# Maximum atomic spin moment and volume per atom of crystals of three elements

The table lists the maximum atomic spin moment and volume per atom of 14 crystals of three elements, calculated with LDA in VASP. Mean atomic masses are taken from the formulas, not from the calculations.

| crystal | structure | max. spin moment of an atom (μB) | mean atomic mass (u) | volume per atom (Å³) |
|---|---|---|---|---|
| TiTaCu2 | P4/mmm | 0.0 | 89.0 | 13.827 |
| VIr3O8 | C2/m | 0.5 | 63.0 | 10.204 |
| TiTaO4 | P-4m2 | 0.6 | 48.8 | 9.769 |
| Co2NiSn | F-43m | 1.3 | 73.8 | 12.144 |
| ZnInCo4 | P-6m2 | 1.4 | 69.3 | 11.986 |
| Co2NiCu | Cm | 1.5 | 60.0 | 10.250 |
| NbVO4 | I-4m2 | 1.6 | 34.6 | 11.625 |
| PrMg2Cu9 | P6_3/mmc | 1.9 | 63.5 | 13.732 |
| Fe2Co9Pt | P4/mmm | 2.1 | 69.8 | 10.510 |
| Mn2Fe5Co3 | P4/mmm | 2.5 | 56.6 | 10.374 |
| FeCo2Pd | P4/mmm | 2.6 | 70.0 | 11.381 |
| MnZnTe2 | P4/mmm | 3.7 | 93.9 | 21.645 |
| MnZnTe2 | R3m | 4.0 | 93.9 | 27.753 |
| La3GdO6 | P3m1 | 6.8 | 67.0 | 15.037 |

Crystals with larger volumes per atom mostly have higher mean atomic masses as well. NbVO4 and VIr3O8 go against this. NbVO4 has the larger volume per atom (11.625 Å³ against 10.204 Å³), yet its mean atomic mass, 34.6 u, is lower than that of VIr3O8, 63.0 u. The tendency likewise fails for PrMg2Cu9 and FeCo2Pd. With 13.732 Å³ against 11.381 Å³, PrMg2Cu9 has the larger volume per atom, while its mean atomic mass (63.5 u) is lower than that of FeCo2Pd (70.0 u). A mean volume per atom of 20.461 Å³ holds for the 3 crystals that contain zinc. The rest average 11.714 Å³. The largest volume per atom belongs to MnZnTe2 (R3m) with 27.753 Å³, the smallest volume per atom to TiTaO4 with 9.769 Å³. TiTaCu2 and PrMg2Cu9 have nearly the same volume per atom (13.827 Å³ and 13.732 Å³) but clearly different mean atomic masses (89.0 u and 63.5 u).